**Bulk modulus and minimum optical phonon frequency for a set of crystals of space group Pm-3m that contain boron**

For 10 crystals of space group Pm-3m that contain boron, the bulk modulus and minimum optical phonon frequency were calculated with MACE-MPA-0 using MACE. The results are given in the table.

```
crystal,bulk modulus (GPa),min. optical phonon at Γ (cm⁻¹)
CeB6,185.5,191
BaB6,167.4,186
LaB6,202.1,161
Sc3BBi,65.2,91
CaB6,148.6,90
PrB6,197.9,84
Mg3InB,56.1,78
LaSc3B,54.1,-64
GdNi3B,132.0,-75
Li3InB,28.7,-123
```

Crystals with a higher bulk modulus tend to have a higher minimum optical phonon frequency, although not without exception. One deviation concerns LaB6 and CeB6: with 202.1 GPa against 185.5 GPa, LaB6 has the higher bulk modulus, yet its minimum optical phonon frequency, 161 cm⁻¹, is lower than the 191 cm⁻¹ of CeB6. Among the listed crystals, the minimum optical phonon frequency is highest for CeB6 (191 cm⁻¹) and lowest for Li3InB (−123 cm⁻¹). Frequencies are reported such that imaginary values carry a negative sign. Any negative entry therefore implies that the corresponding structure is unstable as given.